We calculated the degree of spin polarisation near the Fermi level and net spin moment per atom of 7 crystals that contain iron with vdW-DF-C09, using SIESTA 5.4.2, and the results are given below. The geometries used here came from an earlier relaxation with PBE. Unlike the other columns, the mean atomic mass was fixed by the formula alone.

```
crystal       structure  degree of spin polarisation (%)  net moment per atom (μB)  mean atomic mass (u)
Fe5Co2Ni2Pd      P4/mmm                            74.26                      1.88                  62.1
Fe2Co2N          P4/mmm                            41.43                      1.55                  48.7
FeNi3        Cu3Au type                            59.45                      1.19                  58.0
FeNi5             P-3m1                            73.83                      0.95                  58.2
TiFeO3              R-3                           100.00                      0.80                  30.3
FeNiB2            I-4m2                            45.20                      0.25                  34.0
TiFe2BiO6            R3                            18.72                      0.02                  46.5
```

For net spin moment per atom, the extremes were Fe5Co2Ni2Pd at 1.88 μB and TiFe2BiO6 at 0.02 μB. On the whole, the net spin moment per atom rose with the mean atomic mass, though not in every case. FeNi5 and Fe2Co2N went against this. FeNi5 had the higher mean atomic mass, 58.2 u against 48.7 u, but its net spin moment per atom, 0.95 μB, was smaller than the 1.55 μB of Fe2Co2N. Another pair that did not follow the tendency was TiFe2BiO6 and TiFeO3. TiFe2BiO6 had the higher mean atomic mass (46.5 u versus 30.3 u), but its net spin moment per atom was smaller, at 0.02 μB against 0.80 μB.